The table below gives the maximum atomic spin moment and maximum gap near the Fermi level for 13 point defects in crystals that contain magnesium. All numbers come from PBE calculations run in SIESTA. A relaxation with PBEsol was done first. The calculations here use the resulting structures.

```
crystal    crystal structure                                                                defect  max. spin moment of an atom (μB)  max. gap near the Fermi level (eV)
MgGeN2                  P3m1  Ge vacancy, +2% biaxial strain in the (0001) plane, cell of 35 atoms                               1.4                                 0.4
MgGa2GeN4               Pmm2     Bi-doped, +2% biaxial strain in the (001) plane, cell of 32 atoms                               0.2                                 0.8
MgMn3Te4               P-4m2                            Mn vacancy (site 1 of 2), cell of 31 atoms                               4.3                                 1.0
MgZn3O4                   Pm                            Zn vacancy (site 2 of 3), cell of 31 atoms                               0.3                                 1.7
Mg2SiSnN4                 C2                                            Ga-doped, cell of 32 atoms                               0.2                                 2.1
MgZnO2                Pmn2_1   Zn vacancy, +2% biaxial strain in the (001) plane, cell of 31 atoms                               0.4                                 2.2
Mg8SeS7                 P3m1                                                               4.76% P                               0.6                                 2.7
MgS                   P6_3mc                            Mg vacancy (site 1 of 4), cell of 47 atoms                               0.4                                 3.0
MgO                 wurtzite                                      F interstitial, cell of 37 atoms                               0.1                                 3.5
Mg2SiGeO6                 R3                                            Ga-doped, cell of 40 atoms                               0.4                                 3.5
Mg3B2O6                 Pnnm                                           B vacancy, cell of 43 atoms                               0.9                                 3.8
MgSiO3                  C2/m                                                              16.7% Al                               0.4                                 4.5
Mg3CdF8                 Pmmm                            Mg vacancy (site 3 of 3), cell of 35 atoms                               0.2                                 5.0
```

The table spans values of the maximum atomic spin moment from 0.1 μB to 4.3 μB. The top value is found for the Mn vacancy in MgMn3Te4. The bottom value is found for the F interstitial in MgO. There is no obvious pattern linking the maximum gap near the Fermi level to the maximum atomic spin moment in these data.